Table of surface energy and maximum atomic spin moment for films with (10-10) faces

For 13 films with (10-10) faces we calculated the surface energy and maximum atomic spin moment with PBE, using VASP 6.6.1, and the results are collected in the following table.

| crystal | crystal structure | film | surface energy (J/m²) | max. spin moment of an atom (μB) |
|---|---|---|---|---|
| NiPt(10-10) | R-3m | 6.3 Å | 1.912 | 0.871 |
| Ti2CrN3(10-10) | P-3m1 | 5.2 Å | 2.375 | 1.031 |
| CoIr(10-10) | NiAs type | 6.9 Å | 2.260 | 1.836 |
| FeGe(10-10) | P6/mmm | 11.5 Å | 1.327 | 1.876 |
| CoAg(10-10) | R-3m | 3.9 Å | 1.168 | 1.932 |
| CoPt(10-10) | R-3m | 6.2 Å | 1.876 | 1.978 |
| FeTe(10-10) | NiAs type | 14.3 Å | 0.576 | 2.385 |
| TiFeS2(10-10) | P-3m1 | 5.8 Å | 0.565 | 2.543 |
| CoF3(10-10) | R-3c | 5.9 Å | 0.268 | 3.094 |
| CrGeTe2(10-10) | P-3m1 | 7.2 Å | 0.199 | 3.583 |
| MnBi(10-10) | NiAs type | 3.7 Å | 0.574 | 3.618 |
| Mn3Ga2InNi6(10-10) | P-3m1 | 10.8 Å | 1.658 | 3.869 |
| MnCdTe2(10-10) | P-3m1 | 11.0 Å | 0.277 | 4.212 |

On the whole, the surface energy goes down as the maximum atomic spin moment goes up: where the maximum atomic spin moment is larger, the surface energy tends to be lower. Mn3Ga2InNi6(10-10) and TiFeS2(10-10) go against this. Although Mn3Ga2InNi6(10-10) has the larger maximum atomic spin moment of the two, 3.869 μB against 2.543 μB, its surface energy is higher, 1.658 J/m² against 0.565 J/m². A similar exception appears for CoPt(10-10) and FeGe(10-10). Here the maximum atomic spin moment of CoPt(10-10) is larger, 1.978 μB against 1.876 μB for FeGe(10-10), but the surface energy of CoPt(10-10) is higher: 1.876 J/m² compared with 1.327 J/m². The mean maximum atomic spin moment is 3.900 μB for the 3 crystals that contain manganese and 2.113 μB for those that do not. The largest maximum atomic spin moment belongs to MnCdTe2(10-10) (4.212 μB). The smallest maximum atomic spin moment belongs to NiPt(10-10) (0.871 μB).